For 8 films with (11-20) faces, the surface energy, band gap and work function were computed with LDA in the unnamed plane-wave code. The table shows them.

\begin{tabular}{lrrrrr}
\hline
crystal & crystal structure & film & surface energy (J/m²) & band gap (eV) & work function (eV) \\
\hline
TaNbC2(11-20) & P-6m2 & 7.5 Å & 2.9 & 0.00 & 4.102 \\
Al2InBSb4(11-20) & R3m & 6.3 Å & 0.4 & 0.00 & 4.644 \\
Au2PtIr(11-20) & P-6m2 & 8.3 Å & 1.9 & 0.00 & 5.443 \\
Ga2BiAs(11-20) & R3m & 6.3 Å & 0.6 & 0.00 & 4.809 \\
Al7Ga(11-20) & R-3m & 6.9 Å & 1.1 & 0.00 & 4.235 \\
MoN(11-20) & P6\_3/mmc & 4.2 Å & 2.9 & 0.00 & 4.336 \\
TiTaNbC3(11-20) & P3m1 & 7.7 Å & 3.9 & 0.00 & 4.162 \\
TiTa3C3(11-20) & R3m & 7.7 Å & 3.9 & 0.00 & 4.118 \\
\hline
\end{tabular}

Crystals with a higher surface energy mostly have a smaller work function, though not without exceptions. Au2PtIr(11-20) and Al2InBSb4(11-20) go against this. The surface energy of Au2PtIr(11-20) is higher (1.9 J/m² against 0.4 J/m²), but its work function is larger (5.443 eV against 4.644 eV). The same kind of exception occurs for TiTaNbC3(11-20) and TaNbC2(11-20). Although TiTaNbC3(11-20) has the higher surface energy of the two (3.9 J/m² against 2.9 J/m²), its work function is larger: 4.162 eV against 4.102 eV.